Results for crystals of four elements: effective electron mass, minimum direct gap and volume per atom

Each row gives effective electron mass, minimum direct gap and volume per atom for one of 18 crystals of four elements. The values come from PBEsol calculations in VASP 6.6.1.

```
crystal     structure  electron mass (mₑ)  minimum direct gap (eV)  volume per atom (Å³)
Sc4AlBN6         P3m1                0.39                     2.19                 12.26
Mg4ZnCdO6       P-3m1                0.36                     2.19                 10.01
Sc2AlGaN4         R3m                0.36                     1.37                 10.04
NbPb2BiO6        Amm2                0.54                     1.74                 16.78
ScAlCu2O4        C2/m                0.66                     2.05                 11.29
CdGePbSe4         I-4                0.69                     1.74                 30.30
KNiPS4       P4_2/mnm                1.04                     0.92                 26.07
ZnCdSi2O6          Cm                0.30                     1.39                  9.63
Sr2YSbO6        Fm-3m                0.36                     3.71                 14.26
AlGa2In2N5        R3m                0.09                     0.47                 12.79
Zr2InAuO6        Pmm2                0.51                     1.13                 13.41
ZrTi2SnO8       P-4m2                1.16                     2.54                 10.47
Mg2Sc3AlO8       R-3m                1.00                     4.19                 11.30
Na6LiAgS4        C2/m                0.35                     2.56                 22.78
Y2HfGeO7           Cm                0.47                     4.37                 14.92
Al2GaIn3P6       P3m1                0.13                     0.80                 22.81
LuYV2O8           I-4                2.46                     2.61                 11.43
YSc2Al2N5        C2/m                0.31                     1.09                 10.76
```

The largest volume per atom is found for CdGePbSe4, with 30.30 Å³. The smallest is found for ZnCdSi2O6, with 9.63 Å³. The volume per atom does not follow the effective electron mass in any clear way in these data. Of the crystals listed, 10 contain oxygen. Their mean volume per atom is 12.35 Å³, against 18.48 Å³ for the others.